Bulk modulus, mean nearest-neighbour distance and lattice parameter b of crystals of space group P-1 that contain oxygen

The table lists the bulk modulus, mean nearest-neighbour distance and lattice parameter b of 9 crystals of space group P-1 that contain oxygen. All values were calculated with MACE-MPA-0 in MACE 0.3.16.

| crystal | bulk modulus (GPa) | mean nearest-neighbour distance (Å) | b (Å) |
|---|---|---|---|
| CaNbVO6 | 83.83 | 1.87 | 7.075 |
| LuGaAg2O4 | 122.66 | 2.07 | 6.554 |
| ZnAl3GaCdO8 | 182.57 | 1.89 | 5.881 |
| SiGeSn2O8 | 198.91 | 1.87 | 5.421 |
| ZrSi2GeO8 | 226.23 | 1.82 | 5.260 |
| HfSi2GeO8 | 240.11 | 1.82 | 5.254 |
| SrCaMg2O8 | 107.86 | 1.75 | 5.239 |
| TiSi2GeO8 | 240.60 | 1.80 | 5.194 |
| Hf2SiSnO8 | 230.22 | 1.90 | 5.022 |

A higher bulk modulus usually means a smaller lattice parameter b in this table. The link is a tendency, not an exact one. Compare SiGeSn2O8 with SrCaMg2O8. The bulk modulus of SiGeSn2O8 is higher, 198.91 GPa against 107.86 GPa. But the lattice parameter b of SiGeSn2O8 is larger, 5.421 Å against 5.239 Å. Split the table into two groups. The 5 crystals that contain silicon average 227.21 GPa in bulk modulus. The rest average 124.23 GPa. The bulk modulus is highest for TiSi2GeO8 (240.60 GPa). It is lowest for CaNbVO6 (83.83 GPa). Not every crystal in this list is known to be makeable. Calculations of this kind do not settle that. A few exist only on paper.